### Calculated band gap and ionisation energy of films with (110) faces

This table collects calculated band gap and ionisation energy for 6 films with (110) faces, obtained with revPBE in Quantum ESPRESSO. The crystal structures were relaxed beforehand with a different method, PBE.

\begin{tabular}{lrrrr}
\hline
crystal & crystal structure & film & band gap (eV) & ionisation energy (eV) \\
\hline
AlP(110) & – & 8 Å, P at the surface & 1.5 & 5.72 \\
Zn2CdO3(110) & – & 10 Å, Cd at the surface & 0.5 & 5.11 \\
Al2SbP(110) & – & 8 Å, Sb at the surface & 0.2 & 4.27 \\
CdTe(110) & zinc blende & 7.0 Å & 1.5 & 5.20 \\
GaSb(110) & zinc blende & 13.2 Å & 0.5 & 4.40 \\
ZnO(110) & – & 10 Å, Zn at the surface & 1.2 & 5.85 \\
\hline
\end{tabular}

As a tendency, the ionisation energy grows with the band gap across these crystals. Against this tendency, CdTe(110) combines a larger band gap than ZnO(110) (1.5 eV against 1.2 eV) with an ionisation energy that is lower (5.20 eV against 5.85 eV).